## Calculated density and lattice parameter a for crystals with the rock-salt structure

Using VASP at the SVWN5 level, we calculated the density and lattice parameter a of 9 crystals with the rock-salt structure. The values are listed below. The mean atomic mass is not a result of the calculations. It follows directly from the chemical formula.

| crystal | density (g/cm³) | mean atomic mass (u) | a (Å) |
|---|---|---|---|
| NiO | 7.50 | 37.35 | 4.04 |
| FeO | 6.90 | 35.92 | 4.11 |
| SrO | 5.27 | 51.81 | 5.07 |
| KF | 2.80 | 29.05 | 5.17 |
| EuS | 6.88 | 92.01 | 5.62 |
| PbS | 7.96 | 119.63 | 5.84 |
| PbSe | 8.62 | 143.09 | 6.04 |
| SnTe | 6.76 | 123.16 | 6.23 |
| PbTe | 8.57 | 167.40 | 6.38 |

The lattice parameter a ranges from 4.04 Å for NiO to 6.38 Å for PbTe. There is a general tendency for the mean atomic mass to rise with the lattice parameter a: a larger lattice parameter a mostly goes with a higher mean atomic mass. KF and NiO go against this tendency. The lattice parameter a is larger for KF (5.17 Å) than for NiO (4.04 Å), whereas the mean atomic mass of KF, 29.05 u, is lower than that of NiO, 37.35 u. The lattice parameter a increases steadily along the series PbS 5.84 Å, PbSe 6.04 Å, PbTe 6.38 Å, in which a single element is replaced by the next one down its group. Of the crystals in the table, 3 contain oxygen. Their mean lattice parameter a is 4.41 Å, whereas that of the rest is 5.88 Å.